For 15 crystals of space group Pm that contain silicon I ran WC calculations in SIESTA. The table shows the resulting lattice parameter b, density and volume per atom. The mean atomic mass in the table is taken from the formula and is not a calculation result.

| crystal | b (Å) | density (g/cm³) | mean atomic mass (u) | volume per atom (Å³) |
|---|---|---|---|---|
| Pd4SiGe3 | 3.462 | 8.812 | 84 | 15.8 |
| Zr3Hf5Si8 | 3.774 | 8.477 | 87 | 17.0 |
| Pd4Si3Ge | 3.403 | 7.998 | 73 | 15.1 |
| NiPdSiGe | 3.429 | 7.845 | 66 | 14.1 |
| Zr5Hf3Si8 | 3.777 | 7.341 | 76 | 17.2 |
| Hf2TiSiO8 | 3.049 | 7.223 | 47 | 10.7 |
| TiNi2PtSi4 | 3.390 | 7.162 | 59 | 13.7 |
| ZrHfTi2Si3Ge | 3.726 | 6.678 | 65 | 16.2 |
| HfTi3Si3Ge | 3.685 | 6.409 | 60 | 15.5 |
| Zr3Nb5Si8 | 3.745 | 6.231 | 60 | 16.0 |
| ScVSiGe | 3.653 | 5.173 | 49 | 15.8 |
| Zr3Si3N8 | 3.162 | 4.098 | 34 | 13.6 |
| Si7Ge9 | 3.958 | 4.023 | 53 | 21.9 |
| ZnAl6SiN8 | 3.097 | 3.629 | 23 | 10.5 |
| Si7C9 | 2.760 | 3.108 | 19 | 10.2 |

The lattice parameter b and the volume per atom follow each other fairly well: a larger lattice parameter b mostly means a larger volume per atom, with some exceptions. One case that doesn't fit is HfTi3Si3Ge compared with Pd4SiGe3. The lattice parameter b of HfTi3Si3Ge is 3.685 Å and that of Pd4SiGe3 is 3.462 Å, but the volume per atom of HfTi3Si3Ge (15.5 Å³) is smaller than the 15.8 Å³ of Pd4SiGe3. I get the largest lattice parameter b for Si7Ge9, 3.958 Å, and the smallest lattice parameter b for Si7C9, 2.760 Å.